Logged here are 8 point defects in crystals that contain silicon with their maximum gap near the Fermi level and maximum shift of a host atom, computed at the GFN1-xTB level using tblite 0.8.0.

```json
[
  {"crystal": "SiGe5", "crystal structure": "Cm", "defect": "Si-on-Ge antisite (site 3 of 5), +1.5% biaxial strain in the (11-20) plane, cell of 24 atoms", "max. gap near the Fermi level (eV)": 0.245, "max. shift of a host atom (Å)": 0.03},
  {"crystal": "SiGe2", "crystal structure": "Imm2", "defect": "Si-on-Ge antisite (next to 4 Ge), cell of 30 atoms", "max. gap near the Fermi level (eV)": 0.329, "max. shift of a host atom (Å)": 0.03},
  {"crystal": "SiGe", "crystal structure": "R3m", "defect": "Ge-on-Si antisite (next to 1 Ge and 3 Si), +2.4% biaxial strain in the (0001) plane, cell of 32 atoms", "max. gap near the Fermi level (eV)": 0.244, "max. shift of a host atom (Å)": 0.04},
  {"crystal": "Si3Ge2", "crystal structure": "Cm", "defect": "Li interstitial, cell of 31 atoms", "max. gap near the Fermi level (eV)": 0.364, "max. shift of a host atom (Å)": 0.09},
  {"crystal": "Si5GeN8", "crystal structure": "Pm", "defect": "Ge-on-Si antisite (site 2 of 5), cell of 42 atoms", "max. gap near the Fermi level (eV)": 3.969, "max. shift of a host atom (Å)": 0.14},
  {"crystal": "Si4Ge5Sn", "crystal structure": "I-4m2", "defect": "F interstitial, cell of 31 atoms", "max. gap near the Fermi level (eV)": 0.257, "max. shift of a host atom (Å)": 0.14},
  {"crystal": "SiC", "crystal structure": "P6_3mc", "defect": "Si vacancy (site 2 of 2), +4.5% biaxial strain in the (0001) plane, cell of 31 atoms", "max. gap near the Fermi level (eV)": 1.823, "max. shift of a host atom (Å)": 0.36},
  {"crystal": "Si4SnC5", "crystal structure": "R3m", "defect": "Sn interstitial, cell of 31 atoms", "max. gap near the Fermi level (eV)": 0.591, "max. shift of a host atom (Å)": 1.51}
]
```

Maximum gap near the Fermi level and maximum shift of a host atom broadly go together here: a larger maximum gap near the Fermi level usually comes with a larger maximum shift of a host atom. Compare the Ge-on-Si antisite in Si5GeN8 and the Sn interstitial in Si4SnC5. Although the Ge-on-Si antisite in Si5GeN8 has the larger maximum gap near the Fermi level (3.969 eV, with 0.591 eV for the Sn interstitial in Si4SnC5), its maximum shift of a host atom is smaller, at 0.14 Å against 1.51 Å.